### Table of formation energy and density of states near the Fermi level for crystals that contain titanium

This table gives calculated formation energy and density of states near the Fermi level for 12 crystals that contain titanium. The calculations used PBEsol and were run in GPAW 26.7.0. Unlike the other columns, the mean atomic mass is derived from the formula rather than from the calculations.

<table>
<tr><th>crystal</th><th>structure</th><th>formation energy (eV/atom)</th><th>mean atomic mass (u)</th><th>DOS within 0.2 eV of the Fermi level (states/eV per atom)</th></tr>
<tr><td>TiVN2</td><td>P4/mmm</td><td>−1.51</td><td>31.71</td><td>0.631</td></tr>
<tr><td>Ti5VC4</td><td>P-3m1</td><td>−0.68</td><td>33.83</td><td>0.427</td></tr>
<tr><td>TiNbSi3Ge</td><td>C2</td><td>−0.60</td><td>49.61</td><td>0.262</td></tr>
<tr><td>Ti3AlNi4</td><td>Im-3m</td><td>−0.44</td><td>50.67</td><td>1.155</td></tr>
<tr><td>Ti2Mo2CN</td><td>Imm2</td><td>−0.67</td><td>52.28</td><td>0.741</td></tr>
<tr><td>CaTiPbBiO6</td><td>F-43m</td><td>−1.94</td><td>60.01</td><td>0.199</td></tr>
<tr><td>TiAl3NiPt</td><td>Amm2</td><td>−0.65</td><td>63.76</td><td>0.512</td></tr>
<tr><td>Hf2TiNbN4</td><td>Pmmm</td><td>−1.71</td><td>69.22</td><td>0.386</td></tr>
<tr><td>TiNb</td><td>P3m1</td><td>0.16</td><td>70.39</td><td>1.405</td></tr>
<tr><td>TiTa2C3</td><td>Immm</td><td>−0.81</td><td>74.30</td><td>0.302</td></tr>
<tr><td>TiAlW</td><td>Fmm2</td><td>−0.16</td><td>86.23</td><td>0.805</td></tr>
<tr><td>TiMo7</td><td>Im-3m</td><td>−0.09</td><td>89.94</td><td>0.538</td></tr>
</table>

At 1.405 states/eV per atom, TiNb has the highest density of states near the Fermi level in the table, and CaTiPbBiO6, at 0.199 states/eV per atom, has the lowest. In most cases, a crystal with a higher formation energy than another also has the higher density of states near the Fermi level of the two. Against this tendency, the density of states near the Fermi level of TiNbSi3Ge is lower than that of TiVN2, 0.262 states/eV per atom as opposed to 0.631 states/eV per atom, even though TiNbSi3Ge has the higher formation energy of the two (−0.60 eV/atom as opposed to −1.51 eV/atom).